**Computed Young's modulus, transverse speed of sound, Poisson's ratio and maximum zone-centre phonon frequency without LO shift across crystals of space group Pmc2_1 that contain oxygen**

We calculate Young's modulus, transverse speed of sound, Poisson's ratio and maximum zone-centre phonon frequency without LO shift for 12 crystals of space group Pmc2_1 that contain oxygen with MACE-MPA-0, using MACE 0.3.16, and list them below.

| crystal | Young's modulus (GPa) | transverse speed of sound (km/s) | Poisson's ratio | max. phonon at Γ, no LO shift (cm⁻¹) |
|---|---|---|---|---|
| SrSc2HfO6 | 185.07 | 3.4 | 0.303 | 658.4 |
| ScNbO4 | 182.68 | 3.8 | 0.292 | 706.1 |
| SrSc2ZrO6 | 182.31 | 3.8 | 0.306 | 649.4 |
| SrSc2NbO6 | 157.60 | 3.5 | 0.326 | 636.0 |
| ZrNbO4 | 155.93 | 3.2 | 0.316 | 561.9 |
| YNbO4 | 138.94 | 3.2 | 0.307 | 719.5 |
| ZrGeO4 | 130.90 | 3.1 | 0.305 | 674.5 |
| AlCdNO | 126.47 | 3.0 | 0.331 | 652.1 |
| TaGaO4 | 110.88 | 2.5 | 0.265 | 756.2 |
| Mg2AgBiO4 | 61.88 | 1.9 | 0.379 | 562.0 |
| InAgSnO4 | 54.53 | 1.7 | 0.407 | 576.7 |
| Zn2AgBiO4 | 42.34 | 1.4 | 0.399 | 516.0 |

Across the table, Young's moduli and transverse speeds of sound mostly rise together. Compare SrSc2HfO6 with SrSc2ZrO6: the Young's modulus of SrSc2HfO6 is higher at 185.07 GPa (against 182.31 GPa), but its transverse speed of sound of 3.4 km/s is lower than the 3.8 km/s of SrSc2ZrO6. Crystals that contain silver (3 in the table) average 1.7 km/s in transverse speed of sound, against 3.3 km/s for the others.